Calculated minimum direct gaps of crystals of space group P-3m1

The table lists the minimum direct gaps of 8 crystals of space group P-3m1, calculated with GLLB-SC in GPAW. The structures used here were obtained from an earlier relaxation with r2SCAN+rVV10. The column of mean atomic mass is derived from the formula alone.

```
crystal,mean atomic mass (u),minimum direct gap (eV)
SiH,15,3.3
Sc2Ge2S5,44,1.5
Ge2Bi2Te5,133,1.2
GeSb4Te7,121,0.6
Ge2P2Te5,94,0.5
Sc2Ge2Te5,97,1.3
GeH,37,1.5
HC,7,5.9
```

At the extremes of minimum direct gap lie HC, with 5.9 eV, and Ge2P2Te5, with 0.5 eV. A higher mean atomic mass mostly goes with a smaller minimum direct gap.

The trend does not hold for Ge2Bi2Te5 and Ge2P2Te5. Although the mean atomic mass of Ge2Bi2Te5 is higher (133 u versus 94 u), its minimum direct gap, 1.2 eV, is larger than that of Ge2P2Te5, 0.5 eV. A mean minimum direct gap of 3.6 eV is found for the 3 crystals that contain hydrogen, against 1.0 eV for all others.